# Point defects in crystals that contain germanium: maximum shift of a host atom and outward shift of the neighbours

Using UPET 0.3.1 at the PET-OMat-S level, the maximum shift of a host atom and outward shift of the neighbours were obtained for 10 point defects in crystals that contain germanium. They are listed below.

| crystal | crystal structure | defect | max. shift of a host atom (Å) | mean outward shift of neighbours (Å) |
|---|---|---|---|---|
| CeMn2Ge2 | I4/mmm | Ce-on-Mn antisite, cell of 25 atoms | 0.3 | 0.3 |
| Ge2Sn | P-6m2 | Ge-on-Sn antisite (next to 3 Ge and 1 Sn), cell of 36 atoms | 0.1 | -0.1 |
| SiGe3 | P-4m2 | Si vacancy, cell of 31 atoms | 0.3 | -0.3 |
| SiGe11 | P3m1 | Si-on-Ge antisite (site 8 of 11), cell of 48 atoms | 0.1 | 0.0 |
| Ge3Sn | P3m1 | Ge vacancy (site 3 of 6), cell of 31 atoms | 0.5 | -0.5 |
| Si6Ge | R3m | Si vacancy (site 1 of 12), cell of 41 atoms | 0.3 | -0.2 |
| GeSn7 | P-43m | Sn vacancy (next to 4 Sn), cell of 31 atoms | 0.6 | -0.6 |
| Si7GeSn4 | Pm | Si vacancy (site 5 of 7), cell of 23 atoms | 0.6 | -0.4 |
| Si7Ge | P-43m | Si vacancy (next to 1 Ge and 3 Si), cell of 31 atoms | 0.6 | -0.3 |
| Si10GeSn | Cm | Si vacancy (site 7 of 10), cell of 23 atoms | 2.4 | -0.6 |

Where the outward shift of the neighbours is larger, the maximum shift of a host atom is mostly smaller. The Ce-on-Mn antisite in CeMn2Ge2 and the Ge-on-Sn antisite in Ge2Sn go against this: the Ce-on-Mn antisite in CeMn2Ge2 has the larger outward shift of the neighbours (0.3 Å against -0.1 Å), yet its maximum shift of a host atom is larger (0.3 Å against 0.1 Å). The 5 crystals that contain tin have a mean outward shift of the neighbours of -0.4 Å. The others average -0.1 Å.